## Crystals of space group R3m: elastic constant C12 and Poisson's ratio

This table collects calculated values for 15 crystals of space group R3m. The properties shown are elastic constant C12 and Poisson's ratio, and every value comes from PBE+D3(BJ) calculations in the unnamed code.

```
crystal	C12 (GPa)	Poisson's ratio
MoSeS	49.45	0.21
ScSbTeSe2	24.07	0.23
BiSbTe3	18.38	0.24
Sb2Te2S	26.37	0.25
Ga2TeSe	20.04	0.25
Al2TeSe	20.79	0.25
Ga2In2Te3S	22.01	0.25
As4Te3S3	40.16	0.26
InSe	20.56	0.27
In4SeS3	23.58	0.27
In4Se3S	21.48	0.27
GaInSe3	30.72	0.29
La4Te3S3	22.54	0.32
Zn2NCl	65.28	0.34
KYI2F2	22.92	0.35
```

- The crystal with the highest Poisson's ratio is KYI2F2 (0.35), and the one with the lowest Poisson's ratio is MoSeS (0.21).
- If we compare the Poisson's ratio with the elastic constant C12, no clear pattern appears. Knowing one of them here does not tell us much about the other.
- The 3 crystals that contain antimony have a mean Poisson's ratio of 0.24, while the rest have a mean of 0.28.